These are calculated values, not measured ones: change in volume per atom and distance to the site's neighbours for 9 point defects in crystals that contain phosphorus, computed with CHGNet 0.3.0+D3(BJ) using the chgnet package.

| crystal | crystal structure | defect | change in volume (%) | mean distance to neighbours (Å) |
|---|---|---|---|---|
| Al3AsP2 | P3m1 | Te-doped, cell of 54 atoms | 0.997 | 2.6922 |
| BaCd2P2 | P-3m1 | O-doped, cell of 30 atoms | -0.855 | 2.6543 |
| CaCdPCl | Pmm2 | 25% S | -0.427 | 2.6275 |
| GaIn2P3 | Imm2 | Sn-doped, cell of 30 atoms | 0.218 | 2.5556 |
| RuPSe | P2_1/c | 12.5% Te | 2.631 | 2.5379 |
| Al5GaSb2P4 | Cm | S-doped, cell of 24 atoms | -0.633 | 2.3573 |
| In4AsP3 | P-43m | N-doped, cell of 32 atoms | -3.586 | 2.1668 |
| Zn3P2 | P4_2/nmc | C-doped, cell of 40 atoms | -2.506 | 2.1270 |
| B3P2N | Cmc2_1 | C-doped, cell of 48 atoms | -2.542 | 1.6819 |

Te-doped Al3AsP2 has the largest distance to the site's neighbours in the table at 2.6922 Å, and C-doped B3P2N the smallest distance to the site's neighbours at 1.6819 Å. There is a tendency for the change in volume per atom to be larger where the distance to the site's neighbours is larger. O-doped BaCd2P2 and RuPSe with 12.5% Te go against this: the distance to the site's neighbours of O-doped BaCd2P2 is larger (2.6543 Å against 2.5379 Å), yet its change in volume per atom is smaller (-0.855 % against 2.631 %).